Crystals of three elements compared by density and volume per atom

We calculated the density and volume per atom of 9 crystals of three elements with PBE in VASP 6.6.1, and the table summarizes the results. No calculation was needed for the mean atomic mass, since it follows from the formula. PBE usually gives volumes slightly larger than measured, and so densities slightly too low.

\begin{tabular}{lrrr}
\hline
crystal & density (g/cm³) & volume per atom (Å³) & mean atomic mass (u) \\
\hline
RbNa3F4 (Cmmm) & 3.043 & 15.720 & 28.8 \\
TaAsO4 (Cmcm) & 6.353 & 13.934 & 53.3 \\
LaNiSi (I4\_1md) & 6.091 & 20.507 & 75.2 \\
ZrVS8 (P422) & 3.476 & 19.046 & 39.9 \\
Ge2Sn5C (Pm) & 5.588 & 27.892 & 93.9 \\
In6Ni5Ag (Pmmm) & 8.135 & 18.546 & 90.9 \\
Mn6Ni5Pt (P2/m) & 8.745 & 12.947 & 68.2 \\
In2TeS (Fmmm) & 5.236 & 30.867 & 97.3 \\
MgZn3O4 (Pmn2\_1) & 4.782 & 12.346 & 35.6 \\
\hline
\end{tabular}

Crystals with a higher mean atomic mass mostly have a larger volume per atom as well, though this is a tendency and not a strict rule. Mn6Ni5Pt and RbNa3F4 go against this trend. Mn6Ni5Pt has the higher mean atomic mass of the two (68.2 u against 28.8 u), yet its volume per atom (12.947 Å³) is smaller than that of RbNa3F4 (15.720 Å³). The volume per atom ranges from 12.346 Å³ for MgZn3O4 to 30.867 Å³ for In2TeS.